For 6 films with (0001) faces, the density of states near the Fermi level and maximum atomic spin moment were calculated with PBEsol using GPAW and are given below. Before these calculations, all structures had been relaxed with PBE.

```
crystal        crystal structure                     film  DOS within 0.2 eV of the Fermi level (states/eV per atom)  max. spin moment of an atom (μB)
Co(0001)                       –  12 Å, Co at the surface                                                        0.8                             1.772
Fe3CoPt(0001)                  –   8 Å, Pt at the surface                                                        0.9                             2.776
Fe3Co2(0001)                   –   8 Å, Co at the surface                                                        0.9                             2.564
Co2Ir(0001)                    –  12 Å, Ir at the surface                                                        1.0                             1.756
CoCu2(0001)                P-3m1                    6.3 Å                                                        1.1                             1.600
PdPtRh(0001)                   –  14 Å, Pt at the surface                                                        2.1                             0.000
```

Of the crystals listed, PdPtRh(0001) has the highest density of states near the Fermi level (2.1 states/eV per atom) and Co(0001) the lowest (0.8 states/eV per atom). The density of states near the Fermi level and the maximum atomic spin moment tend to run in opposite directions: a higher density of states near the Fermi level usually comes with a smaller maximum atomic spin moment. Fe3CoPt(0001) does not follow this tendency: its density of states near the Fermi level is higher than that of Co(0001) (0.9 states/eV per atom compared with 0.8 states/eV per atom), yet its maximum atomic spin moment is larger (2.776 μB compared with 1.772 μB).